# A table of surface energy, band gap and mean nearest-neighbour distance for films that contain iodine

Here we have 14 films that contain iodine. For each one the table gives the surface energy, band gap and mean nearest-neighbour distance. These are calculated values, from PBEsol runs in Quantum ESPRESSO 7.5.

| crystal | crystal structure | film | surface energy (J/m²) | band gap (eV) | mean nearest-neighbour distance (Å) |
|---|---|---|---|---|---|
| CsI(001) | rock salt | 15.3 Å | 0.08 | 3.9 | 3.78 |
| CsBaI3(010) | Pnma | 10.5 Å | 0.19 | 3.6 | 3.41 |
| Rb2ICl(110) | P4/mmm | 5.8 Å | 0.14 | 3.8 | 3.34 |
| BaSrPI(11-20) | R3m | 9.2 Å | 0.60 | 1.3 | 3.03 |
| PbI2(001) | rutile | 9.5 Å | 0.16 | 2.1 | 3.01 |
| Cs2IF(100) | P4/mbm | 4.4 Å | 0.13 | 2.6 | 3.00 |
| BaIF(100) | P4/nmm | 11.5 Å | 0.37 | 3.7 | 2.88 |
| Mg2AsI(11-20) | P3m1 | 8.2 Å | 0.52 | 1.2 | 2.64 |
| PtI2(010) | P2_1/c | 8.5 Å | 0.38 | 0.6 | 2.59 |
| Cd2PI(11-20) | R3m | 8.7 Å | 0.26 | 1.4 | 2.56 |
| Cu2HgI4(101) | I-42m | 5.4 Å | 0.13 | 1.4 | 2.53 |
| Cd2P3I(001) | C2/c | 3.7 Å | 0.43 | 1.2 | 2.43 |
| CaHgI2F2(11-20) | R-3m | 3.9 Å | 0.09 | 2.7 | 2.39 |
| Fe2AsI(11-20) | P-6m2 | 5.6 Å | 0.52 | 0.0 | 2.36 |

In this set, BaSrPI(11-20) has the highest surface energy: 0.60 J/m². CsI(001) lies at the other end, with 0.08 J/m². A rough rule holds in this set. A higher surface energy tends to come with a smaller band gap. Treat it as a tendency only. Here is a case that breaks the rule. BaIF(100) has a surface energy of 0.37 J/m², Cu2HgI4(101) one of 0.13 J/m². So the surface energy is higher for BaIF(100). Its band gap is 3.7 eV, though, and that is larger than 1.4 eV for Cu2HgI4(101). Look also at Rb2ICl(110) and CaHgI2F2(11-20). Here Rb2ICl(110) has the higher surface energy of the two, with 0.14 J/m² against 0.09 J/m². Still, its band gap of 3.8 eV is larger than the 2.7 eV found for CaHgI2F2(11-20). In this table, 3 crystals contain caesium. Their mean surface energy is 0.13 J/m². The remaining crystals average 0.33 J/m².